Fluorine-doped crystals: maximum atomic spin moment, gap between filled and empty levels and change in volume per atom

For 15 fluorine-doped crystals, the table gives the maximum atomic spin moment, gap between filled and empty levels and change in volume per atom. The calculations used PBEsol as implemented in VASP 6.6.1.

| crystal | crystal structure | defect | max. spin moment of an atom (μB) | gap between filled and empty levels (eV) | change in volume (%) |
|---|---|---|---|---|---|
| Rb3NbO8 | I-42m | F-doped, cell of 24 atoms | 0.260 | 0.64 | 5.18 |
| SiO2 | I-42d | F-doped, cell of 24 atoms | 0.147 | 0.04 | 3.73 |
| ZnHgSeSO8 | Pm | F-doped, cell of 24 atoms | 0.175 | 0.00 | 4.13 |
| Cs3TaO8 | I-42m | F-doped, cell of 24 atoms | 0.392 | 0.31 | 3.62 |
| Si2N2O | Cmc2_1 | F-doped, cell of 30 atoms | 0.137 | 0.00 | 2.33 |
| MnP2O6 | P-31m | F-doped, cell of 27 atoms | 4.320 | 0.00 | 2.22 |
| Li3PO4 | Pmn2_1 | F-doped, cell of 32 atoms | 0.281 | 1.10 | 2.53 |
| Si | diamond | F-doped, cell of 32 atoms | 0.188 | 0.00 | -1.50 |
| LiAsO3 | R-3 | F-doped, cell of 40 atoms | 0.264 | 0.30 | 1.98 |
| YNbSi2O8 | I-4 | F-doped, cell of 24 atoms | 0.507 | 0.00 | 2.49 |
| CeO2 | fluorite | F-doped, cell of 24 atoms | 0.135 | 0.00 | 1.25 |
| LaB2ClO4 | P-1 | F-doped, cell of 32 atoms | 0.344 | 1.00 | -0.32 |
| LiTaO3 | Cmcm | F-doped, cell of 30 atoms | 0.257 | 0.29 | 0.20 |
| ZrHf3O8 | Amm2 | F-doped, cell of 24 atoms | 0.282 | 0.00 | 0.44 |
| NbSi2BiO8 | I-4m2 | F-doped, cell of 36 atoms | 0.324 | 0.00 | 1.79 |

Across the table, the gap between filled and empty levels does not predict the maximum atomic spin moment in any clear way. At 4.320 μB, the maximum atomic spin moment of F-doped MnP2O6 is the largest in the set. The maximum atomic spin moment of F-doped CeO2 is the smallest, at 0.135 μB.